### A table of crystals of space group P-43m with their mean nearest-neighbour distance, elastic constant C12, band gap and effective electron mass

For 12 crystals of space group P-43m, the table gives the mean nearest-neighbour distance, elastic constant C12, band gap and effective electron mass. These are calculated values, obtained with PBE in the unnamed plane-wave code.

| crystal | mean nearest-neighbour distance (Å) | C12 (GPa) | band gap (eV) | electron mass (mₑ) |
|---|---|---|---|---|
| ZnCd3Se4 | 2.57 | 40.4 | 0.61 | 0.060 |
| Na3CuI4 | 2.83 | 12.9 | 2.14 | 0.309 |
| NbAg3Se4 | 2.55 | 9.3 | 1.38 | 1.219 |
| Ag4SO | 2.14 | 54.4 | 0.72 | 0.372 |
| Na3CuCl4 | 2.50 | 20.2 | 1.79 | 0.432 |
| ZnBe3Se4 | 2.29 | 49.2 | 2.75 | 0.436 |
| Sc3GaN4 | 2.05 | 125.6 | 1.94 | 0.352 |
| SnC7 | 1.72 | 146.0 | 1.42 | 0.484 |
| Y3GaN4 | 2.14 | 104.2 | 0.42 | 0.263 |
| Y3ZnTlP4 | 2.64 | 29.8 | 1.06 | 0.678 |
| Na3CuBr4 | 2.64 | 16.6 | 1.73 | 0.354 |
| Cu4SO | 1.91 | 81.6 | 1.15 | 0.589 |

The elastic constant C12 and the mean nearest-neighbour distance tend to move in opposite directions: crystals with a higher elastic constant C12 usually have a smaller mean nearest-neighbour distance. One exception: Y3ZnTlP4 has a higher elastic constant C12 than NbAg3Se4 (29.8 GPa against 9.3 GPa), while its mean nearest-neighbour distance is larger (2.64 Å against 2.55 Å). If we take the 3 crystals that contain sodium, their elastic constant C12 averages 16.6 GPa. For the rest of the table the average is 71.2 GPa. A clear trend appears in Na3CuCl4 20.2 GPa, Na3CuBr4 16.6 GPa, Na3CuI4 12.9 GPa: as one element moves down its group, the elastic constant C12 goes down at each step. The elastic constant C12 ranges from 9.3 GPa for NbAg3Se4 up to 146.0 GPa for SnC7.